This table contains calculated density and mean nearest-neighbour distance for 9 crystals of space group Pmm2. Method: r2SCAN. Code: VASP 6.6.1.

```json
[
  {"crystal": "In4B4As3P5", "density (g/cm³)": 4.887, "mean nearest-neighbour distance (Å)": 2.211},
  {"crystal": "ZnCdSeS", "density (g/cm³)": 5.005, "mean nearest-neighbour distance (Å)": 2.436},
  {"crystal": "SiGeSn2", "density (g/cm³)": 5.040, "mean nearest-neighbour distance (Å)": 2.558},
  {"crystal": "GaIn5As6", "density (g/cm³)": 5.507, "mean nearest-neighbour distance (Å)": 2.581},
  {"crystal": "ZnPbSeS", "density (g/cm³)": 5.638, "mean nearest-neighbour distance (Å)": 2.522},
  {"crystal": "Cd2Sn2TeSe2S", "density (g/cm³)": 6.267, "mean nearest-neighbour distance (Å)": 2.873},
  {"crystal": "TiTa2MoSi4", "density (g/cm³)": 8.364, "mean nearest-neighbour distance (Å)": 2.590},
  {"crystal": "ZrHf2TaSi4", "density (g/cm³)": 8.921, "mean nearest-neighbour distance (Å)": 2.658},
  {"crystal": "InCu6Bi", "density (g/cm³)": 9.807, "mean nearest-neighbour distance (Å)": 2.581}
]
```

The density ranges from 4.887 g/cm³ for In4B4As3P5 to 9.807 g/cm³ for InCu6Bi. Crystals with a larger mean nearest-neighbour distance tend to have a higher density.

Counter to this, Cd2Sn2TeSe2S combines a larger mean nearest-neighbour distance than InCu6Bi (2.873 Å against 2.581 Å) with a lower density (6.267 g/cm³ against 9.807 g/cm³). The mean nearest-neighbour distance of GaIn5As6, 2.581 Å, is close to that of TiTa2MoSi4, 2.590 Å. Their density differs markedly, 5.507 g/cm³ against 8.364 g/cm³.